Worked example: volume per atom, formation energy, density and effective electron mass of crystals that contain magnesium

This table gives calculated values of volume per atom, formation energy, density and effective electron mass for 10 crystals that contain magnesium. The calculations were done with PBEsol in VASP 6.6.1.

```
crystal,structure,volume per atom (Å³),formation energy (eV/atom),density (g/cm³),electron mass (mₑ)
MgCdTe2,P3m1,33.828,-0.597,4.81,0.11
Cs3Mg3BrCl8,Cm,27.252,-1.999,3.39,0.39
MgCdSi2As4,I-4,23.555,-0.192,4.34,0.12
Mg3AsP,Cmme,22.363,-0.455,2.66,0.29
Mg2ZrHfO6,Fm-3m,13.331,-2.656,5.16,0.24
Mg2HfSnO6,P4/mmm,12.919,-2.159,5.68,0.25
Mg3Zn5O8,P3m1,11.859,-1.949,4.62,0.23
MgTa2O6,P-42_1m,11.540,-2.935,7.71,1.24
CaMgGe4O10,P1,10.974,-2.115,4.87,0.33
Mg2HfGeO6,Cm,10.943,-2.658,6.00,0.41
```

Of the crystals in the table, MgTa2O6 has the highest density, at 7.71 g/cm³, and Mg3AsP has the lowest, at 2.66 g/cm³. The formation energy and the density tend to move in opposite directions in this table, although not without exception. Compare MgCdTe2 with Cs3Mg3BrCl8. Although MgCdTe2 has the higher formation energy of the two (−0.597 eV/atom and −1.999 eV/atom), its density of 4.81 g/cm³ is higher than the 3.39 g/cm³ of Cs3Mg3BrCl8. If we pick out the 6 crystals that contain oxygen, their average density is 5.67 g/cm³. For the others, it is 3.80 g/cm³.